Below are the Debye temperature, linear thermal expansion coefficient at 300 K and bulk modulus of 12 crystals that contain beryllium. These were computed, not measured. We used PBEsol as run in VASP.

```
crystal      structure  elastic Debye temperature (K)  linear thermal expansion at 300 K (×10⁻⁶/K)  bulk modulus (GPa)
BeCd2Te2S        I-4m2                            220                                          6.2                  53
LiBeAs          P4/nmm                            439                                         18.9                  57
ZnBe3Te4         P-43m                            296                                          7.7                  58
LiBeP           P4/nmm                            666                                         17.1                  65
ZnBeSe2          P-4m2                            341                                          7.4                  72
Be2TeS           P-4m2                            441                                          7.4                  74
BeSnP2           I-42d                            437                                          4.5                  78
BeSe       zinc blende                            452                                          6.8                  80
ZnBe2Cu3         P-3m1                            434                                         15.1                 148
BePd2           I4/mmm                            399                                         10.6                 194
Ti4BeRu3         Im-3m                            519                                          6.9                 207
BeRh         CsCl type                            545                                          8.7                 229
```

Of all the crystals, LiBeAs reached the largest linear thermal expansion coefficient at 300 K: 18.9 ×10⁻⁶/K. BeSnP2 had the smallest linear thermal expansion coefficient at 300 K: 4.5 ×10⁻⁶/K. Knowing the linear thermal expansion coefficient at 300 K did not help to predict the Debye temperature here. The two were not clearly related.